Calculated bulk modulus, elastic constant C11 and Poisson's ratio of crystals that contain gold

This table gives bulk modulus, elastic constant C11 and Poisson's ratio for 15 crystals that contain gold. Calculations done in UPET at the PET-OMat-S level.

| crystal | bulk modulus (GPa) | C11 (GPa) | Poisson's ratio |
|---|---|---|---|
| Cs2LuAuI6 (P4/mmm) | 11 | 39.5 | 0.35 |
| Au3PS3 (R3c) | 31 | 41.4 | 0.39 |
| Al2Au (antifluorite) | 79 | 80.3 | 0.48 |
| CuAgAuSn (P3m1) | 80 | 84.7 | 0.44 |
| In4AuPd (P4/mmm) | 56 | 88.6 | 0.31 |
| LaAuSb2 (P4/nmm) | 61 | 97.6 | 0.30 |
| ZrMnInAu (P4mm) | 97 | 105.3 | 0.41 |
| NiAuSn2 (R3) | 92 | 112.5 | 0.38 |
| ScHfGaAu (F-43m) | 106 | 112.6 | 0.41 |
| Cu2Au2SnSb (I4mm) | 89 | 115.4 | 0.37 |
| FeAu3 (Cu3Au type) | 131 | 138.1 | 0.46 |
| Au7Pd (Fm-3m) | 140 | 150.7 | 0.45 |
| In2Ni3Au (P6/mmm) | 109 | 165.0 | 0.35 |
| VZn2Au (P4/mmm) | 125 | 215.8 | 0.35 |
| Ni3Au (R-3m) | 179 | 278.7 | 0.35 |

Where the bulk modulus is higher, the elastic constant C11 is mostly higher as well. Al2Au is an exception with respect to In4AuPd. Its bulk modulus is higher (79 GPa against 56 GPa), but its elastic constant C11 is lower (80.3 GPa against 88.6 GPa). Of these crystals, 3 contain nickel. Their elastic constants C11 average 185.4 GPa, against 105.8 GPa for the others.